## Degree of spin polarisation near the Fermi level and Fermi velocity in crystals of space group R-3m

This table holds degree of spin polarisation near the Fermi level and Fermi velocity of 15 crystals of space group R-3m. Each value is a PBEsol result from SIESTA.

```
crystal,degree of spin polarisation (%),mean Fermi velocity (×10⁵ m/s)
TiCrN2,46.34,5.22
Fe2NF,49.01,2.27
Mn2SeS,21.43,4.41
ZrCrN2,79.60,6.38
FePd3,29.61,3.77
NaNiO2,99.65,1.36
CoW,9.09,4.22
MnFe3,51.76,2.72
CoAg,74.60,3.22
NiAg,53.52,3.16
FePt,53.33,4.37
FePd,67.84,3.87
Mn2HN,17.04,3.05
FeCo3,55.89,3.01
CoCu3,51.44,4.20
```

- NaNiO2 has the highest degree of spin polarisation near the Fermi level in the table, 99.65 %. CoW has the lowest, 9.09 %.
- In this table, Fermi velocity and degree of spin polarisation near the Fermi level show no clear relation.
- Of the crystals listed, 3 contain manganese. For them the degree of spin polarisation near the Fermi level averages 30.08 %. The remaining crystals average 55.83 %.
- Similar Fermi velocity does not mean similar degree of spin polarisation near the Fermi level. For CoW and CoCu3, the Fermi velocity is 4.22 ×10⁵ m/s and 4.20 ×10⁵ m/s, the degree of spin polarisation near the Fermi level 9.09 % and 51.44 %.